Band gap and effective electron mass of crystals that contain nickel

What follows are the calculated band gap and effective electron mass of 7 crystals that contain nickel. The method was r2SCAN, and the program was VASP. The atomic positions and cells come from an earlier relaxation with PBEsol.

| crystal | structure | band gap (eV) | electron mass (mₑ) |
|---|---|---|---|
| HfNiBi2O6 | R3 | 2.6 | 0.78 |
| Hf2NiPtSn2 | R3m | 0.7 | 0.80 |
| NiSnBi2O6 | R3 | 2.2 | 0.85 |
| TiNiSi | half-Heusler | 0.9 | 0.89 |
| NiPbBi2O6 | R3 | 1.2 | 1.12 |
| NiSiBi2O6 | R3 | 2.5 | 1.24 |
| TiNi2O4 | spinel | 1.9 | 2.20 |

The effective electron mass spans a range from 0.78 mₑ for HfNiBi2O6 to 2.20 mₑ for TiNi2O4. Sorting the crystals by band gap does not sort them by effective electron mass in any recognisable way.